The following table reports the volume per atom and elastic constant C33 of 14 crystals of space group R3. All values were computed at the SevenNet-l3i5 level with SevenNet.

```
crystal     volume per atom (Å³)  C33 (GPa)
Al3InO6                     9.73      333.2
Mg2SiGeO6                   9.55      306.3
VCo3Si4                    11.66      304.8
Ru4Si3Ge                   13.71      256.3
FePt3Si4                   13.85      254.1
Sc2AlInO6                  11.34      243.5
LuGa3O6                    10.91      240.7
ZrTiNi2O6                  11.05      206.1
GaIn2BiO6                  13.32      177.2
ScTiRuBiO6                 12.47      155.2
Ca2MgZn3O6                 13.99      141.4
Al2GaInS6                  19.15      140.9
Zn6Se5S                    23.13      110.5
Hg6Se5S                    30.24       66.7
```

Crystals with a larger volume per atom tend to have a lower elastic constant C33. An exception is Ru4Si3Ge: its volume per atom (13.71 Å³) is larger than that of ZrTiNi2O6 (11.05 Å³), yet its elastic constant C33 (256.3 GPa) is higher than that of ZrTiNi2O6 (206.1 GPa).

For the 3 crystals that contain sulfur, the mean volume per atom amounts to 24.17 Å³. The remaining crystals average 11.96 Å³. The volume per atom is largest for Hg6Se5S (30.24 Å³) and smallest for Mg2SiGeO6 (9.55 Å³). Comparable values of the volume per atom (13.85 Å³ for FePt3Si4, 13.99 Å³ for Ca2MgZn3O6) are accompanied by distinctly different values of the elastic constant C33 (254.1 GPa and 141.4 GPa).

Calculations of this kind do not establish whether all of these crystals can be made, and some of them exist only on paper.